The table below lists the birefringence, Poisson's ratio and electronic permittivity of 10 crystals that contain titanium. All values were calculated with PBEsol in VASP 6.6.1.

```
crystal	birefringence, extraordinary less ordinary index	Poisson's ratio	electronic relative permittivity
TiCO4 (F-43m)	0.000	0.39	3.242
Sr6TiO8 (Fm-3m)	0.000	0.24	3.920
Ca2TiSnO6 (R3)	-0.188	0.31	4.416
Sr2ZrTiO6 (Fm-3m)	0.000	0.26	5.350
BaSrHfTiO6 (I-4)	0.006	0.25	5.391
Sr2ZrTiO6 (P4/m)	0.019	0.24	5.418
CdTiO3 (R-3)	-0.160	0.36	5.766
CdTiO3 (R3c)	-0.163	0.31	6.468
BaTi2PbO6 (Fm-3m)	0.000	0.26	7.722
TiNiGe (half-Heusler)	0.000	0.26	21.688
```

If the table is split, the 4 crystals that contain strontium give a mean Poisson's ratio of 0.25, and the remaining crystals give 0.32. On the whole, the birefringence tends to be lower where the Poisson's ratio is higher. TiCO4 departs from this tendency: its Poisson's ratio is higher than that of Ca2TiSnO6 (0.39 against 0.31), yet its birefringence is higher (0.000 against -0.188).